Calculated elastic constant C13, mean nearest-neighbour distance and elastic constant C12 of crystals that contain magnesium

The table lists elastic constant C13, mean nearest-neighbour distance and elastic constant C12 for 12 crystals that contain magnesium, calculated with PET-OMat-S in UPET.

| crystal | C13 (GPa) | mean nearest-neighbour distance (Å) | C12 (GPa) |
|---|---|---|---|
| Li2MgSiGe2 (R3m) | 21.91 | 2.5554 | 36.7 |
| Ca2MgNiO6 (P4/mmm) | 53.92 | 2.0480 | 59.5 |
| Mg2MoB6 (P6/mmm) | 68.92 | 1.9820 | 67.3 |
| LiMgP (P4/nmm) | 30.30 | 2.5443 | 13.8 |
| MgRuP2 (R3m) | 61.12 | 2.3133 | 97.7 |
| Mg3Zn5SeS7 (P3m1) | 36.92 | 2.3907 | 46.2 |
| K4MgAsP (R3m) | 6.87 | 2.9662 | 8.7 |
| MgHfOs2C4 (P4mm) | 182.94 | 1.7783 | 154.2 |
| MgZn2SbP (P4mm) | 24.87 | 2.6745 | 19.2 |
| Li2MgGe2Pb (R3m) | 21.68 | 2.7148 | 25.1 |
| MgCd2Te3 (P3m1) | 23.37 | 2.8441 | 27.4 |
| Mg6Zn2CN (P4/mmm) | 41.10 | 2.3366 | 39.7 |

Of all crystals here, MgHfOs2C4 has the highest elastic constant C12 and K4MgAsP the lowest. Where the elastic constant C12 is higher, the mean nearest-neighbour distance is usually smaller. The trend fails for MgCd2Te3 against LiMgP. Elastic constant C12: 27.4 GPa and 13.8 GPa. Mean nearest-neighbour distance: 2.8441 Å and 2.5443 Å. So MgCd2Te3 has the higher elastic constant C12, yet its mean nearest-neighbour distance is larger.